### Minimum direct gaps for crystals of space group Pm

For 7 crystals of space group Pm I ran PW91 calculations in GPAW. The table shows the resulting minimum direct gaps. I took the crystal structures from an earlier relaxation with LDA and did not relax them again. The mean atomic mass column comes straight from the chemical formula, not from the calculations.

```
crystal      minimum direct gap (eV)  mean atomic mass (u)
Ge2SiN4                         3.24                    33
SiC2N4                          2.56                    15
Hf2SiN4                         2.37                    63
Zr2SiN4                         2.12                    38
Mg3Cd4HgS8                      1.40                    61
Mg3Cd4HgTe8                     0.97                   109
Mg3Cd4HgSe8                     0.88                    85
```

In general, the mean atomic mass goes down as the minimum direct gap goes up. Where the minimum direct gap is larger, the mean atomic mass tends to be lower. One case that doesn't fit is Ge2SiN4 compared with SiC2N4. The minimum direct gap of Ge2SiN4 is 3.24 eV and that of SiC2N4 is 2.56 eV, but the mean atomic mass of Ge2SiN4 (33 u) is higher than the 15 u of SiC2N4.